In the following table, 8 crystals of space group F-43m that contain selenium are compared by their lattice parameter a and density. These values come from calculations with PET-OMat-S in UPET.

```
crystal	a (Å)	density (g/cm³)
CaMgSc4Se8	11.42	3.91
Al4FeHgSe8	10.83	5.21
Mn4AlCuSe8	10.62	5.23
MgCr4CuSe8	10.59	5.19
Cr4AlCuSe8	10.52	5.30
GaMo4Se8	10.28	6.64
AlMo4Se8	10.27	6.40
Cu8SeSO2	9.33	5.33
```

When the crystals are compared, those with a higher density usually show a smaller lattice parameter a, though there may be exceptions. GaMo4Se8 and Cu8SeSO2 go against this tendency. GaMo4Se8 has the higher density of the two (6.64 g/cm³ against 5.33 g/cm³), but its lattice parameter a (10.28 Å) is larger than that of Cu8SeSO2 (9.33 Å). GaMo4Se8 has the highest density in the table (6.64 g/cm³), while the lowest density belongs to CaMgSc4Se8 (3.91 g/cm³).